Calculated volume per atom and density are given for 9 crystals that contain hydrogen, using PBE as implemented in GPAW.

| crystal | volume per atom (Å³) | density (g/cm³) |
|---|---|---|
| K2PtH4 (I4/mmm) | 18.806 | 3.498 |
| NaH (rock salt) | 14.064 | 1.417 |
| InHClF (Pmmm) | 20.404 | 3.465 |
| MnH4Cl2O2 (C2/m) | 14.209 | 2.102 |
| NaAsH6 (R-3m) | 9.536 | 2.263 |
| AlTlH4 (P4/mmm) | 12.369 | 5.267 |
| MoSnH2O6 (R-3) | 9.063 | 5.729 |
| GaIn2H9 (P-3m1) | 13.145 | 3.247 |
| BaTlSiH (P3m1) | 24.496 | 6.284 |

Among all entries, BaTlSiH has the highest density at 6.284 g/cm³, while NaH has the lowest at 1.417 g/cm³. In this set, volume per atom and density appear unrelated. Dividing the mean atomic mass (in u) by the volume per atom (in Å³) and multiplying by 1.6605 yields the density in g/cm³.